Calculated density and mean nearest-neighbour distance of crystals that contain phosphorus

The table lists the density and mean nearest-neighbour distance of 11 crystals that contain phosphorus, as calculated with PBE in VASP.

```
crystal,density (g/cm³),mean nearest-neighbour distance (Å)
Al6SbP5 (Pmm2),2.74,2.41
AlGa3InP5 (Imm2),3.84,2.41
Sc2Zn2P2C (P-6m2),4.07,2.26
BaCo2P2O8 (R-3),4.56,1.74
AlGa3Sb3P (Cm),4.77,2.54
GaInAsP (Pmm2),4.82,2.49
In5SbP4 (Imm2),4.83,2.61
AlIn2Sb2P (Cm),4.83,2.65
Ba2PbP2 (P-4m2),5.31,3.15
Ti2Pb2P3Cl3 (P-6m2),5.55,2.64
Pb4Bi2PN (Amm2),9.68,2.81
```

- Among these crystals, the mean nearest-neighbour distance of Ba2PbP2 is the largest, at 3.15 Å. That of BaCo2P2O8 is the smallest, at 1.74 Å.
- The table shows a tendency for the mean nearest-neighbour distance to be larger in crystals whose density is higher.
- The tendency does not hold for every pair. For BaCo2P2O8, the density is higher than for Al6SbP5 (4.56 g/cm³ and 2.74 g/cm³), but the mean nearest-neighbour distance is smaller (1.74 Å and 2.41 Å).